The table lists 11 crystals of the Cu3Au type with their Fermi velocity and density of states near the Fermi level. All values were calculated with PBEsol in FLEUR MaX-R8.1. The structures used here come from an earlier relaxation with r2SCAN.

| crystal | mean Fermi velocity (×10⁵ m/s) | DOS within 0.2 eV of the Fermi level (states/eV per atom) |
|---|---|---|
| InCu3 | 11.2 | 0.3 |
| InAg3 | 12.4 | 0.3 |
| InAu3 | 11.4 | 0.3 |
| Al3Cu | 12.1 | 0.4 |
| MgIn3 | 12.6 | 0.4 |
| Ni3Ge | 1.4 | 0.6 |
| InPd3 | 3.4 | 0.8 |
| HfRh3 | 4.2 | 0.9 |
| VMn3 | 3.6 | 1.5 |
| CoNi3 | 2.2 | 1.5 |
| NiPt3 | 2.9 | 1.6 |

Crystals with a higher Fermi velocity mostly have a lower density of states near the Fermi level. This is a tendency, and exceptions occur. VMn3 and Ni3Ge go against this tendency. VMn3 has the higher Fermi velocity of the two (3.6 ×10⁵ m/s against 1.4 ×10⁵ m/s). Yet its density of states near the Fermi level is higher (1.5 states/eV per atom against 0.6 states/eV per atom). For the 5 crystals that contain indium, the density of states near the Fermi level averages 0.4 states/eV per atom. For all others it averages 1.1 states/eV per atom.